# Density and mean nearest-neighbour distance of crystals of space group P2 that contain silicon

The density and mean nearest-neighbour distance shown here were calculated for 17 crystals of space group P2 that contain silicon with UPET at the PET-MAD-S 1.6 level. The mean atomic mass is not a calculated result. It follows from the chemical formula.

```
crystal      density (g/cm³)  mean nearest-neighbour distance (Å)  mean atomic mass (u)
ZrTaSi2Ge2              8.10                                2.633                    79
ZrTaWSi6                7.91                                2.555                    69
ZrTiTa4Si12             7.62                                2.549                    67
TaNbSi4                 7.44                                2.566                    64
TaVSi4                  7.13                                2.502                    57
ZrHfTiWSi8              6.75                                2.574                    61
HfTiMoSi6               6.34                                2.541                    55
ZrTaVSi6                6.30                                2.535                    55
NbVMoSi6                5.63                                2.504                    45
ZrTiNb4Si12             5.32                                2.556                    47
ZrTiMoSi6               5.15                                2.543                    45
ZrTiV4Si12              4.71                                2.485                    38
HfSiO4                  4.55                                1.704                    45
WSiGeO6                 4.51                                1.691                    42
SnSiO4                  3.87                                1.705                    35
SiGeO4                  3.45                                1.653                    27
TiSi3Sn2O12             3.40                                1.685                    31
```

Mean atomic mass and mean nearest-neighbour distance mostly change together, with higher mean atomic masses going along with larger mean nearest-neighbour distances. The trend does not always hold. TaVSi4 has a higher mean atomic mass than ZrTiMoSi6 (57 u against 45 u), yet its mean nearest-neighbour distance is smaller: 2.502 Å compared with 2.543 Å. A further case is ZrTaWSi6 against ZrHfTiWSi8. Although ZrTaWSi6 has the higher mean atomic mass (69 u versus 61 u), its mean nearest-neighbour distance is smaller, at 2.555 Å compared with 2.574 Å for ZrHfTiWSi8. No steady trend in mean nearest-neighbour distance appears down the group: ZrTiV4Si12 2.485 Å, ZrTiNb4Si12 2.556 Å, ZrTiTa4Si12 2.549 Å. The largest mean nearest-neighbour distance belongs to ZrTaSi2Ge2 with 2.633 Å, the smallest mean nearest-neighbour distance to SiGeO4 with 1.653 Å.